For 15 films with (010) faces, the ionisation energy, electron affinity and band gap given below were calculated at the LDA level using GPAW. The geometries were not optimised in these runs but taken from relaxations performed with PBEsol.

```
crystal           crystal structure             film  ionisation energy (eV)  electron affinity (eV)  band gap (eV)
Sn2TeS(010)                      Cm            6.4 Å                    4.43                     4.2            0.2
GeSnTe2(010)                     Cm            6.4 Å                    4.65                     4.2            0.4
Ga3InSb2AsP(010)                 Cm            8.4 Å                    4.93                     4.0            0.9
SrSnS3(010)                    Pnma            7.7 Å                    5.71                     4.8            0.9
InI(010)                       Cmcm           18.7 Å                    4.81                     3.6            1.2
Cs2RbKS6(010)                    Cm           15.3 Å                    4.65                     3.4            1.3
Si5Ge(010)                     Imm2  5.8 Å, H-capped                    4.84                     3.5            1.4
ScAlN2(010)                    Pmmn            4.4 Å                    4.19                     2.8            1.4
HfSnS3(010)                    Pnma            7.4 Å                    6.14                     4.6            1.5
AgBiO2(010)                    C2/m            7.1 Å                    5.17                     3.5            1.7
TiO2(010)                      Pbca           13.8 Å                    8.08                     5.9            2.1
SiGeN2O(010)                     Cc            5.6 Å                    6.46                     4.3            2.2
GaHO2(010)                     Pnma            6.0 Å                    7.73                     4.8            2.9
PbCl2(010)                     Pnma            4.5 Å                    7.04                     4.1            3.0
ZrHfO4(010)                  P2_1/m            7.1 Å                    6.28                     3.0            3.3
```

The table shows a tendency for ionisation energy and band gap to increase together: where the ionisation energy is higher, the band gap is mostly larger. Ga3InSb2AsP(010) and ScAlN2(010) run against this tendency. The ionisation energy of Ga3InSb2AsP(010) is higher (4.93 eV against 4.19 eV), yet its band gap is smaller (0.9 eV against 1.4 eV). Averaged over the 5 crystals that contain oxygen, the band gap is 2.4 eV. For the remaining crystals the mean is 1.2 eV.